The net spin moment per atom and formation energy shown here for 8 crystals of space group F-43m that contain selenium come from PBEsol calculations run in GPAW.

```
crystal     net moment per atom (μB)  formation energy (eV/atom)
AlMo4Se8                        0.06                       -0.66
GaMo4Se8                        0.06                       -0.63
InMo4Se8                        0.07                       -0.59
V4InAuSe8                       0.56                       -0.54
LiMn4AlSe8                      1.01                       -0.51
CaMn4ZnSe8                      1.13                       -0.51
Cr4InAuSe8                      0.85                       -0.45
InFe4AuSe8                      0.28                       -0.24
```

The highest formation energy in the table belongs to InFe4AuSe8 (-0.24 eV/atom), the lowest to AlMo4Se8 (-0.66 eV/atom). Where the net spin moment per atom is larger, the formation energy tends to be higher too. One exception is LiMn4AlSe8: its net spin moment per atom is larger than that of InFe4AuSe8 (1.01 μB against 0.28 μB), yet its formation energy is lower (-0.51 eV/atom against -0.24 eV/atom). Formation energy averages -0.63 eV/atom among the 3 crystals that contain molybdenum and -0.45 eV/atom among the others. The series AlMo4Se8 -0.66 eV/atom, GaMo4Se8 -0.63 eV/atom, InMo4Se8 -0.59 eV/atom changes one element down a group, and each step raises the formation energy.